**Formation energy and band gap of crystals of space group P1**

For 14 crystals of space group P1, the formation energy and band gap were calculated at the PBEsol level using VASP 6.6.1. The results are collected in the following table. The mean atomic mass is not a result of the calculations. It follows directly from the chemical formula.

```
crystal        formation energy (eV/atom)  mean atomic mass (u)  band gap (eV)
Zr3Si6Ge3N16                       −0.964                    32           2.79
Sc2Al2GaInN6                       −1.059                    34           1.97
Al2GaInN4                          −0.873                    37           1.64
AlGa6InO12                         −2.026                    38           2.09
Sc3Ga4InN8                         −0.911                    40           2.13
Al2Ga4AsP5                         −0.430                    47           1.43
La3Y3TaNbO14                       −3.483                    54           3.16
Al6GaInAs8                         −0.383                    59           1.20
Si3Ge2SnPb2C4                       0.634                    68           0.00
HfTa2Nb2C5                         −0.750                    79           0.00
Pd4TeSe4S3                         −0.276                    80           0.00
Ge5Te2Se2S                         −0.162                    81           0.15
Mg2Ag4Ge2Te7S                      −0.240                    97           0.00
Pd5Pt3Se8                          −0.311                   109           0.00
```

As a rule, though not without exception, a crystal with a higher formation energy has a smaller band gap. The trend does not hold for every pair. Ge5Te2Se2S has the higher formation energy (−0.162 eV/atom against −0.750 eV/atom), yet its band gap is larger than that of HfTa2Nb2C5 (0.15 eV against 0.00 eV). Likewise, Zr3Si6Ge3N16 has a higher formation energy than AlGa6InO12, −0.964 eV/atom against −2.026 eV/atom, while the band gap of Zr3Si6Ge3N16 is larger than that of AlGa6InO12, 2.79 eV against 2.09 eV. The 3 crystals that contain selenium have a mean band gap of 0.05 eV. The others have a mean of 1.49 eV.